Table of computed mean nearest-neighbour distance and surface energy for films with (001) faces

Below we give the mean nearest-neighbour distance and surface energy for 12 films with (001) faces, as calculated with PBEsol in the unnamed plane-wave code.

```
crystal,crystal structure,film,mean nearest-neighbour distance (Å),surface energy (J/m²)
W4Mo3(001),I4/mmm,11.0 Å,2.6612,4.29
W2C(001),Pbcn,10.4 Å,2.0798,3.78
NbB(001),Cmcm,7.9 Å,2.0564,3.57
Co(001),fcc,3.5 Å,2.3355,2.91
RuP3(001),P-1,18.1 Å,2.2185,1.95
Ta4N5(001),I4/m,8.5 Å,2.0544,1.75
HfTiO4(001),P2/c,5.1 Å,1.9137,1.17
NiWO4(001),P2/c,4.9 Å,1.7991,1.12
Ag(001),fcc,8.2 Å,2.8408,1.11
LaC2(001),I4/mmm,16.3 Å,1.7163,0.93
InP(001),rock salt,13.6 Å,2.6972,0.51
InSb(001),Pa-3,11.9 Å,2.7918,0.37
```

The mean nearest-neighbour distance ranges from 1.7163 Å for LaC2(001) to 2.8408 Å for Ag(001). Across the table, the mean nearest-neighbour distance gives no clear indication of the surface energy. Although the mean nearest-neighbour distance of W4Mo3(001) (2.6612 Å) is close to that of InP(001) (2.6972 Å), their surface energy differs clearly, at 4.29 J/m² and 0.51 J/m².